The table holds calculated electron affinity and mean nearest-neighbour distance for 9 films that contain nitrogen. The method was r2SCAN+D4, and the program was the unnamed code.

```
crystal        crystal structure    film  electron affinity (eV)  mean nearest-neighbour distance (Å)
Ga3AlN4(010)                C2/m   6.0 Å                    4.76                               1.9320
InAlN2(11-20)               R-3m   9.2 Å                    4.51                               2.0063
In3P2N(11-20)               P3m1   7.9 Å                    4.43                               2.3147
Ga5AsP3N(100)               Imm2   3.8 Å                    4.26                               2.1737
Si3N4(0001)               P6_3/m   7.3 Å                    3.54                               1.6707
Ga2PN(11-20)                P3m1   3.5 Å                    3.09                               1.9373
AlN(11-20)              wurtzite   4.7 Å                    2.91                               1.8169
Sr2NF(001)                 Fd-3m   5.3 Å                    1.47                               2.4819
CsCN(010)                   Amm2  11.5 Å                    1.10                               1.8660
```

The electron affinity ranges from 1.10 eV for CsCN(010) to 4.76 eV for Ga3AlN4(010). The electron affinity and the mean nearest-neighbour distance show no clear relation in this table.